Crystals of two elements: transverse speed of sound and Poisson's ratio

The table lists the transverse speed of sound and Poisson's ratio of 10 crystals of two elements, calculated with PET-MAD-S 1.6 in UPET. Unlike the other columns, the mean atomic mass needs no calculation beyond the formula.

```
crystal   structure  transverse speed of sound (km/s)  Poisson's ratio  mean atomic mass (u)
Ta7Nb         Im-3m                               1.4            0.388                169.94
PdPb4          Ccce                               1.0            0.369                187.04
TaN        wurtzite                               2.7            0.353                 97.48
IrSi          P2_13                               2.4            0.336                110.15
MgAu      CsCl type                               1.7            0.331                110.64
CuIr3    Cu3Au type                               2.4            0.319                160.05
ZrRu      CsCl type                               2.6            0.308                 96.15
WMo6           Fmmm                               3.0            0.260                108.51
Si7C5            Cm                               6.1            0.221                 21.39
ZrC       rock salt                               4.9            0.203                 51.62
```

Poisson's ratio ranges from 0.203 for ZrC to 0.388 for Ta7Nb. Crystals with a higher Poisson's ratio mostly have a lower transverse speed of sound. TaN goes against this: its Poisson's ratio is higher than that of CuIr3 (0.353 against 0.319), yet its transverse speed of sound is higher (2.7 km/s against 2.4 km/s).